# Table of band gaps for crystals that contain magnesium

We ran vdW-DF2 calculations in SIESTA 5.4.2 for 7 crystals that contain magnesium. The table shows the resulting band gaps. The crystal structures were relaxed beforehand with another method, PBE. The mean atomic mass is not a calculated result. It follows from the formula.

```
crystal            band gap (eV)  mean atomic mass (u)
MgZnAl4O8 (F-43m)           4.62                  23.3
MgTi2O5 (Cmcm)              2.78                  25.0
Mg4Zn3O7 (R3m)              2.47                  29.0
MgZn3O4 (P-43m)             1.60                  35.6
Mg3Te2Se (P6_3mc)           1.91                  67.8
MgZnSiSnN4 (I-4)            1.96                  36.6
MgHfZn4 (F-43m)             0.00                  77.4
```

Crystals with a larger band gap tend to have a lower mean atomic mass. Not all crystals follow it. Mg3Te2Se has a larger band gap than MgZn3O4, 1.91 eV versus 1.60 eV. Its mean atomic mass, however, is higher: 67.8 u versus 35.6 u. Split the table into two groups. The 4 crystals that contain oxygen have a mean band gap of 2.87 eV. The rest have a mean of 1.29 eV.